Computed change in volume per atom and distance to the site's neighbours for a set of point defects in crystals that contain molybdenum

Listed below are 12 point defects in crystals that contain molybdenum together with their change in volume per atom and distance to the site's neighbours, as calculated with MACE-MPA-0 in MACE.

| crystal | crystal structure | defect | change in volume (%) | mean distance to neighbours (Å) |
|---|---|---|---|---|
| W2MoC3 | P-6m2 | 16.7% P | 5.36 | 2.486 |
| MoP2 | Cmc2_1 | 12.5% Ag | 2.44 | 2.598 |
| TaV4Mo | F-43m | Nb-doped, cell of 24 atoms | 1.43 | 2.559 |
| Ta2WMo | C2/m | 12.5% Bi | 1.16 | 2.897 |
| Ir3Mo | P6_3/mmc | 25% Nb | 1.03 | 2.757 |
| Mo3Si | Pm-3n | Ga-doped, cell of 32 atoms | 0.47 | 2.780 |
| Nb3Al2Mo3C4 | P-3m1 | 11.1% Ti | 0.12 | 2.161 |
| Mo3Ge | Pm-3n | 12.5% Al | 0.06 | 2.770 |
| Al10CoMo | R-3 | 10% Zn | -0.92 | 2.729 |
| WMoO6 | P4/nmm | V-doped, cell of 32 atoms | -0.95 | 1.863 |
| Ru3Mo | P6_3/mmc | 25% V | -1.00 | 2.711 |
| Al2Fe3Mo3C2 | P-4m2 | 16.7% Cr | -2.40 | 1.871 |

No clear connection between the distance to the site's neighbours and the change in volume per atom emerges from these data. The 3 crystals that contain aluminium have a mean change in volume per atom of -1.07 %, the others one of 1.11 %.